# Crystals of two elements and their calculated elastic constant C33, mean nearest-neighbour distance, shear modulus and bulk modulus

For 16 crystals of two elements, the table reports elastic constant C33, mean nearest-neighbour distance, shear modulus and bulk modulus as obtained from calculations with PET-OMAD-S. These calculations were carried out in UPET.

\begin{tabular}{lrrrr}
\hline
crystal & C33 (GPa) & mean nearest-neighbour distance (Å) & shear modulus (GPa) & bulk modulus (GPa) \\
\hline
LiBr (wurtzite) & 27 & 2.514 & 5.38 & 20.3 \\
SiO2 (P4\_32\_12) & 39 & 1.621 & 37.49 & 11.4 \\
LaHg2 (P6/mmm) & 63 & 3.072 & 25.30 & 58.3 \\
PdTe2 (CdI2 type) & 91 & 2.712 & 27.99 & 75.8 \\
Sc2Se3 (R-3c) & 108 & 2.656 & 30.42 & 66.9 \\
SiGe2 (I4\_1/amd) & 112 & 2.401 & 43.02 & 71.5 \\
SiS2 (P3\_221) & 112 & 2.144 & 19.12 & 35.2 \\
Cu3Se2 (P4mm) & 122 & 2.425 & 23.15 & 78.6 \\
Si5Ge (I-4m2) & 131 & 2.361 & 48.72 & 84.1 \\
LiO (P6\_3/mmc) & 195 & 1.784 & 54.30 & 77.2 \\
Ta2Nb (CdI2 type) & 201 & 2.802 & 30.39 & 166.6 \\
Al3W2 (I4/mmm) & 276 & 2.622 & 40.14 & 157.7 \\
Ni4Mo (I4/m) & 309 & 2.504 & 92.99 & 230.2 \\
Ge3N4 (P31c) & 315 & 1.834 & 87.41 & 170.5 \\
NbRe2 (CdI2 type) & 413 & 2.705 & 89.78 & 291.4 \\
Cr2B (I4/mcm) & 433 & 2.155 & 171.07 & 266.7 \\
\hline
\end{tabular}

Where the elastic constant C33 is higher, the bulk modulus is usually higher as well. SiS2 runs against this tendency when compared with PdTe2. Its elastic constant C33 is higher, with 112 GPa as opposed to 91 GPa. Its bulk modulus, however, is lower, with 35.2 GPa as opposed to 75.8 GPa. The mean elastic constant C33 is 98 GPa over the 4 crystals that contain silicon. Over all other crystals it is 213 GPa.